The table lists the band gap, transverse speed of sound and minimum optical phonon frequency of 6 crystals of space group I4mm that contain oxygen, calculated with PBEsol in the unnamed code.

```
crystal,band gap (eV),transverse speed of sound (km/s),min. optical phonon at Γ (cm⁻¹)
ZrTi2N2O,0.00,4.71,156
HfTi2N2O,0.00,3.92,134
BaTa2Al2Pb3O12,1.64,3.45,42
BaSrCa2Sb2O,0.53,2.49,64
Sr2Ca2BiSbO,0.70,2.48,63
LaBiTeO2,0.85,2.03,54
```

The table shows band gap and minimum optical phonon frequency moving in opposite directions: where the band gap is larger, the minimum optical phonon frequency is mostly lower. Among the crystals listed, ZrTi2N2O has the highest minimum optical phonon frequency (156 cm⁻¹) and BaTa2Al2Pb3O12 the lowest (42 cm⁻¹).